Calculated band gap, bulk modulus, elastic constant C11 and shear modulus are tabulated for 9 crystals that contain oxygen. Calculations were done with optPBE-vdW in VASP 6.6.1.

| crystal | band gap (eV) | bulk modulus (GPa) | C11 (GPa) | shear modulus (GPa) |
|---|---|---|---|---|
| MgO (rock salt) | 4.732 | 154.90 | 285.4 | 125 |
| BaSiO3 (cubic perovskite) | 1.182 | 178.74 | 254.1 | 123 |
| SrAgO2 (P4/mmm) | 0.000 | 94.40 | 242.6 | 48 |
| CaO (rock salt) | 3.715 | 107.97 | 213.9 | 76 |
| CuScO2 (R-3m) | 2.335 | 135.04 | 204.9 | 45 |
| InAgO2 (R-3m) | 0.272 | 108.41 | 157.8 | 30 |
| PbO (rock salt) | 0.000 | 87.90 | 157.3 | 38 |
| SnPb3O6 (R3) | 1.547 | 48.54 | 141.0 | 23 |
| BaO (rock salt) | 2.162 | 71.16 | 124.3 | 37 |

Where the shear modulus is higher, the elastic constant C11 is usually higher as well. Compare CaO (shear modulus 76 GPa, elastic constant C11 213.9 GPa) with SrAgO2 (shear modulus 48 GPa, elastic constant C11 242.6 GPa). CaO has the higher shear modulus, yet the lower elastic constant C11. The highest elastic constant C11 is found for MgO (285.4 GPa), the lowest for BaO (124.3 GPa).